**Gap between filled and empty levels and maximum atomic spin moment computed for a set of point defects in crystals that contain oxygen**

Computed values of the gap between filled and empty levels and maximum atomic spin moment are given for 9 point defects in crystals that contain oxygen. We used PBE0 within the unnamed code. The crystal structures were relaxed beforehand with PBEsol.

```
crystal,crystal structure,defect,gap between filled and empty levels (eV),max. spin moment of an atom (μB)
Li4Co3OF8,Cm,"Li vacancy (site 4 of 4), cell of 47 atoms",1.655,2.780
Li2VAlO4,Pmmn,"V-on-Li antisite, cell of 32 atoms",1.786,1.770
ZnSiO3,C2/m,"O interstitial, cell of 31 atoms",2.922,1.278
PbO2,Pbcn,"Pb vacancy, cell of 23 atoms",1.268,0.859
Al4SnO8,C2/m,"Al vacancy (4-fold site), cell of 25 atoms",0.838,0.590
Y2TaNbO8,C2,"far pair of N dopants, cell of 24 atoms",2.602,0.588
AlAsN2O,Cc,"Hg-doped, cell of 30 atoms",1.824,0.367
HfTiO4,P2/c,25% Bi,1.675,0.141
LaLuY2O6,Pm,"Hf-doped, cell of 30 atoms",1.645,0.064
```

The gap between filled and empty levels reaches its maximum of 2.922 eV for the O interstitial in ZnSiO3. Its minimum, 0.838 eV, belongs to the Al vacancy in Al4SnO8. Knowing the maximum atomic spin moment of a crystal here does not indicate its gap between filled and empty levels in any clear way. The maximum atomic spin moment barely separates the Al vacancy in Al4SnO8 (0.590 μB) from Y2TaNbO8 (far pair of N dopants) (0.588 μB). The gap between filled and empty levels does, with 0.838 eV against 2.602 eV.